For 8 crystals of two elements, the density of states near the Fermi level and density below were calculated with r2SCAN+D3(BJ)-ATM in the unnamed plane-wave code.

```
crystal,DOS within 0.2 eV of the Fermi level (states/eV per atom),density (g/cm³)
Sc2O (I4_1/amd),0.578,3.82
TiGe2 (Fddd),0.330,6.85
VB2 (P6/mmm),0.379,5.22
VGe2 (P6_222),0.591,7.62
Th2Ag (I4/mcm),1.178,11.45
RuSe2 (CdI2 type),1.205,7.38
MoN (P6_3/mmc),0.359,9.19
LiIn3 (Cu3Au type),0.371,6.51
```

The density of states near the Fermi level gives no clear guide to the density here. At 11.45 g/cm³, the density of Th2Ag is the highest. At 3.82 g/cm³, that of Sc2O is the lowest.